For 13 crystals that contain carbon, the mean nearest-neighbour distance, bulk modulus and Poisson's ratio were calculated with MACE-MPA-0 in MACE. The results follow.

| crystal | mean nearest-neighbour distance (Å) | bulk modulus (GPa) | Poisson's ratio |
|---|---|---|---|
| ZrVC2 (R3m) | 1.968 | 180.64 | 0.369 |
| Si7Ge3SnC5 (Cm) | 2.038 | 115.53 | 0.340 |
| HfHgCO (P3m1) | 2.062 | 118.33 | 0.384 |
| CrMoC2 (P4/mmm) | 2.111 | 324.10 | 0.340 |
| Zr3W3C5 (Cm) | 2.130 | 245.54 | 0.263 |
| TiNb2CN2 (I4mm) | 2.132 | 288.21 | 0.289 |
| TiTaMoC3 (P3m1) | 2.181 | 320.74 | 0.251 |
| Ge2PbC (R3m) | 2.186 | 55.40 | 0.315 |
| HfW5CN5 (P3m1) | 2.187 | 404.76 | 0.315 |
| TaNbC (P3m1) | 2.193 | 259.33 | 0.322 |
| HfNbC2 (Fd-3m) | 2.276 | 305.02 | 0.238 |
| Ti2AsC (R-3m) | 2.280 | 165.52 | 0.291 |
| ZrHfC2 (P4/mmm) | 2.345 | 279.70 | 0.216 |

- Of all entries, ZrHfC2 has the largest mean nearest-neighbour distance, at 2.345 Å. ZrVC2 has the smallest, at 1.968 Å.
- A higher Poisson's ratio generally goes with a smaller mean nearest-neighbour distance.
- TaNbC and Zr3W3C5 depart from this. TaNbC has the higher Poisson's ratio (0.322 against 0.263), yet its mean nearest-neighbour distance is larger (2.193 Å against 2.130 Å).

It should be kept in mind that such calculations do not establish whether these crystals can all be made. Some exist only on paper.